Listed here are 8 lead-doped crystals with their distance to the site's neighbours and change in volume per atom. The values come from calculations with rVV10, run in the unnamed code.

| crystal | crystal structure | defect | mean distance to neighbours (Å) | change in volume (%) |
|---|---|---|---|---|
| Ga2SnI6 | R3 | Pb-doped, cell of 36 atoms | 3.2997 | 0.23 |
| In3Te4 | R-3m | Pb-doped, cell of 28 atoms | 3.2047 | 1.01 |
| GeBi2Sb2Se7 | P3m1 | Pb-doped, cell of 36 atoms | 3.0821 | 0.03 |
| GaTlSeS | P-6m2 | Pb-doped, cell of 32 atoms | 3.0175 | 2.46 |
| InSe | R3m | Pb-doped, cell of 28 atoms | 2.9908 | 1.92 |
| Ga3InTeS3 | P3m1 | Pb-doped, cell of 32 atoms | 2.9819 | 2.56 |
| Ru2Br3Cl3 | Amm2 | Pb-doped, cell of 32 atoms | 2.9105 | 5.18 |
| TiSe2 | CdI2 type | Pb-doped, cell of 27 atoms | 2.8554 | 3.88 |

The change in volume per atom and the distance to the site's neighbours mostly move in opposite directions in this table. Pb-doped Ga2SnI6 runs against this tendency: its change in volume per atom of 0.23 % is larger than that of Pb-doped GeBi2Sb2Se7 (0.03 %), yet its distance to the site's neighbours, 3.2997 Å, is larger than the 3.0821 Å of Pb-doped GeBi2Sb2Se7. Of the crystals listed, Pb-doped Ru2Br3Cl3 has the largest change in volume per atom, 5.18 %, and Pb-doped GeBi2Sb2Se7 the smallest, 0.03 %.